I calculated the density, mean nearest-neighbour distance and formation energy of 11 crystals of space group P2_1/m that contain silicon with PBEsol in VASP 6.6.1. The results are in the table.

```
crystal,density (g/cm³),mean nearest-neighbour distance (Å),formation energy (eV/atom)
TiTaSi4,6.608,2.498,-0.519
HfTi3Si4,5.974,2.492,-0.852
TiTaSi2,8.024,2.475,-0.674
Ir2SiGe,13.630,2.432,-0.536
Nb2NiPtSi2,9.743,2.411,-0.841
PtIrSi2,12.687,2.408,-0.795
Ta2NiPtSi2,13.263,2.404,-0.769
Si2SnN4,4.442,1.772,-0.704
La2Si2O7,4.607,1.762,-3.301
Y2Si2O7,4.099,1.731,-3.331
Sc2Si2O7,3.488,1.699,-3.207
```

- In most cases, the crystal with the higher formation energy also has the larger mean nearest-neighbour distance.
- An exception is Si2SnN4: its formation energy is higher than that of HfTi3Si4 (-0.704 eV/atom against -0.852 eV/atom), yet its mean nearest-neighbour distance is smaller (1.772 Å against 2.492 Å).
- The same kind of exception occurs for Ta2NiPtSi2 and Nb2NiPtSi2. Although Ta2NiPtSi2 has the higher formation energy of the two (-0.769 eV/atom against -0.841 eV/atom), its mean nearest-neighbour distance is smaller: 2.404 Å against 2.411 Å.